## Calculated density of states near the Fermi level and density for crystals of three elements

The values of density of states near the Fermi level and density below were calculated, not measured. They cover 11 crystals of three elements and were obtained with LDA in SIESTA.

| crystal | structure | DOS within 0.2 eV of the Fermi level (states/eV per atom) | density (g/cm³) |
|---|---|---|---|
| InB3N4 | P-6m2 | 0.072 | 3.7 |
| CaNbO3 | cubic perovskite | 0.226 | 4.9 |
| MoSnS4 | Cm | 0.337 | 5.0 |
| In5Sb4As | R3m | 0.045 | 5.8 |
| AlPbTe | R-3m | 0.519 | 6.5 |
| SrGa2Ag3 | P6/mmm | 0.476 | 7.7 |
| Al2RhRu | P4/mmm | 0.398 | 8.3 |
| HfNb2O6 | I4/mmm | 0.901 | 8.4 |
| ReWTe4 | Cm | 0.357 | 9.8 |
| Hf2V2N3 | R3m | 0.373 | 10.9 |
| Pt2TeS | R3m | 0.527 | 11.9 |

Of all entries, Pt2TeS has the highest density (11.9 g/cm³). InB3N4 has the lowest (3.7 g/cm³). Sorting by the density of states near the Fermi level roughly sorts the crystals by the density as well, in the same direction. AlPbTe and ReWTe4 go against the tendency. The density of states near the Fermi level is higher for AlPbTe, at 0.519 states/eV per atom against 0.357 states/eV per atom. Its density is still lower, at 6.5 g/cm³ against 9.8 g/cm³.